### Table of density of states near the Fermi level and mean nearest-neighbour distance for films that contain gallium

Below are 11 films that contain gallium. For each, the table gives density of states near the Fermi level and mean nearest-neighbour distance as calculated with PBEsol in the unnamed plane-wave code.

| crystal | crystal structure | film | DOS within 0.2 eV of the Fermi level (states/eV per atom) | mean nearest-neighbour distance (Å) |
|---|---|---|---|---|
| GaInP2(11-20) | R-3m | 7.5 Å | 0.3 | 2.454 |
| Ga2Au(111) | antifluorite | 14.1 Å | 0.4 | 2.619 |
| Ga2Pd4BiSb(100) | – | 7 Å, Bi at the surface | 0.4 | 2.532 |
| Ta2Ga3(100) | P4/m | 15.8 Å | 0.5 | 2.656 |
| Y3Ga3Pd2Pt4(10-10) | – | 11 Å, Pd at the surface | 0.5 | 2.638 |
| MgGa3Ni4(10-10) | R-3m | 3.6 Å | 0.6 | 2.363 |
| La2Al2GaAs(010) | Imm2 | 6.5 Å | 0.6 | 2.701 |
| Cr2GaC(10-10) | P6_3/mmc | 12.3 Å | 0.8 | 2.095 |
| TiGa3(111) | Cu3Au type | 4.5 Å | 0.8 | 2.670 |
| La2GaCo2Si(100) | – | 8 Å, Ga at the surface | 0.9 | 2.450 |
| GaFe3(111) | Cu3Au type | 8.3 Å | 1.0 | 2.479 |

Sorting by mean nearest-neighbour distance does not put the density of states near the Fermi level in any clear order. The density of states near the Fermi level of GaFe3(111) is 1.0 states/eV per atom, the highest here. The density of states near the Fermi level of GaInP2(11-20) is 0.3 states/eV per atom, the lowest here. Compare Ta2Ga3(100) with TiGa3(111). Mean nearest-neighbour distance: 2.656 Å and 2.670 Å, nearly the same. Density of states near the Fermi level: 0.5 states/eV per atom and 0.8 states/eV per atom, clearly different.